For 11 crystals of space group R3m, effective electron mass, mean nearest-neighbour distance, effective hole mass and density were calculated with VASP 6.6.1 at the r2SCAN level, and the results are collected below.

<table>
<tr><th>crystal</th><th>electron mass (mₑ)</th><th>mean nearest-neighbour distance (Å)</th><th>hole mass (mₑ)</th><th>density (g/cm³)</th></tr>
<tr><td>Ga3In2As4P</td><td>0.04</td><td>2.46</td><td>0.10</td><td>5.22</td></tr>
<tr><td>AlGa6As5P2</td><td>0.10</td><td>2.41</td><td>0.19</td><td>4.75</td></tr>
<tr><td>Mg3Zn4HgS8</td><td>0.20</td><td>2.37</td><td>0.47</td><td>3.83</td></tr>
<tr><td>Zn4CdS5</td><td>0.19</td><td>2.34</td><td>0.59</td><td>4.30</td></tr>
<tr><td>AlGa3TlP5</td><td>0.12</td><td>2.38</td><td>0.27</td><td>4.58</td></tr>
<tr><td>ZnCd4Te4Se</td><td>0.10</td><td>2.73</td><td>0.22</td><td>5.63</td></tr>
<tr><td>VCu3Se3S</td><td>1.66</td><td>2.28</td><td>0.60</td><td>5.01</td></tr>
<tr><td>Cs3RbLi2In2Cl12</td><td>0.85</td><td>2.75</td><td>1.67</td><td>3.44</td></tr>
<tr><td>Rb4ZnAsP</td><td>0.27</td><td>2.95</td><td>2.02</td><td>3.07</td></tr>
<tr><td>ZnHg2PbTe4</td><td>0.11</td><td>2.82</td><td>0.22</td><td>6.77</td></tr>
<tr><td>Zn3CdTe3Se</td><td>0.11</td><td>2.58</td><td>0.24</td><td>5.59</td></tr>
</table>

As a rule, a larger effective hole mass goes along with a lower density in this table. The trend does not hold for Zn3CdTe3Se and AlGa6As5P2. Although Zn3CdTe3Se has the larger effective hole mass (0.24 mₑ against 0.19 mₑ), its density is higher: 5.59 g/cm³ against 4.75 g/cm³.